**Data for crystals of space group P2_1/c: formation energy and volume per atom**

For 9 crystals of space group P2_1/c, the formation energy and volume per atom were calculated with MACE-MPA-0, using MACE. The values are given in the table below.

```json
[
  {"crystal": "MgSc2GeO6", "formation energy (eV/atom)": -2.9476, "volume per atom (Å³)": 10.34},
  {"crystal": "TaNO", "formation energy (eV/atom)": -2.0492, "volume per atom (Å³)": 10.86},
  {"crystal": "ScNbO4", "formation energy (eV/atom)": -3.0400, "volume per atom (Å³)": 11.26},
  {"crystal": "TaPO", "formation energy (eV/atom)": -1.5241, "volume per atom (Å³)": 14.40},
  {"crystal": "FeAsSe", "formation energy (eV/atom)": -0.3204, "volume per atom (Å³)": 15.76},
  {"crystal": "TaAsO", "formation energy (eV/atom)": -1.3493, "volume per atom (Å³)": 15.85},
  {"crystal": "TaSbO", "formation energy (eV/atom)": -1.0768, "volume per atom (Å³)": 18.16},
  {"crystal": "GeSnSe4", "formation energy (eV/atom)": -0.1977, "volume per atom (Å³)": 27.42},
  {"crystal": "SnPSe3", "formation energy (eV/atom)": -0.2653, "volume per atom (Å³)": 27.79}
]
```

- The formation energy ranges from −3.0400 eV/atom for ScNbO4 to −0.1977 eV/atom for GeSnSe4.
- Crystals with a larger volume per atom mostly have a higher formation energy as well.
- This does not hold for ScNbO4 and MgSc2GeO6. The volume per atom of ScNbO4 is larger (11.26 Å³ against 10.34 Å³), but its formation energy is lower (−3.0400 eV/atom against −2.9476 eV/atom).